We report calculated change in volume per atom and distance to the site's neighbours for 12 point defects in crystals that contain sulfur. Calculations used MACE-MPA-0+D3(BJ) in MACE.

```
crystal     crystal structure                      defect  change in volume (%)  mean distance to neighbours (Å)
ZnS                    P6_3mc                      25% In                   8.7                             2.62
Zn2GaCuS4               I-42m                      25% Br                   6.7                             2.68
Pd3P2S8                 P-3m1  Sb-doped, cell of 26 atoms                   2.4                             2.41
ZrHfTi2S8                P2/m  Sc-doped, cell of 24 atoms                   1.7                             2.55
Mo4TeSe5S2               P3m1  Cl-doped, cell of 36 atoms                   0.9                             2.54
Mo2Se3S                  P3m1  Sb-doped, cell of 24 atoms                   0.5                             2.74
SnS2                CdI2 type  Sb-doped, cell of 27 atoms                   0.4                             2.60
MoTeS                     R3m                    14.3% As                   0.2                             2.55
W2Mo2Se5S3               P3m1  Cr-doped, cell of 36 atoms                   0.0                             2.39
W4Se3S5                  P3m1   V-doped, cell of 36 atoms                  -0.1                             2.42
GaS                      R-3m                    12.5% Al                  -0.6                             2.35
Mo4Se7S                   R3m   N-doped, cell of 24 atoms                  -1.7                             2.01
```

Sb-doped Mo2Se3S has the largest distance to the site's neighbours in the table (2.74 Å), and N-doped Mo4Se7S has the smallest distance to the site's neighbours (2.01 Å). The data show a general trend of distance to the site's neighbours rising with change in volume per atom. Sb-doped Pd3P2S8 deviates from this trend: its change in volume per atom (2.4 %) exceeds that of Sb-doped SnS2 (0.4 %), yet its distance to the site's neighbours (2.41 Å) is smaller than that of Sb-doped SnS2 (2.60 Å). The tendency is also broken by ZnS with 25% In relative to Sb-doped Mo2Se3S: change in volume per atom of 8.7 % against 0.5 %, but distance to the site's neighbours of 2.62 Å against 2.74 Å, so the distance to the site's neighbours of ZnS with 25% In is smaller despite its larger change in volume per atom.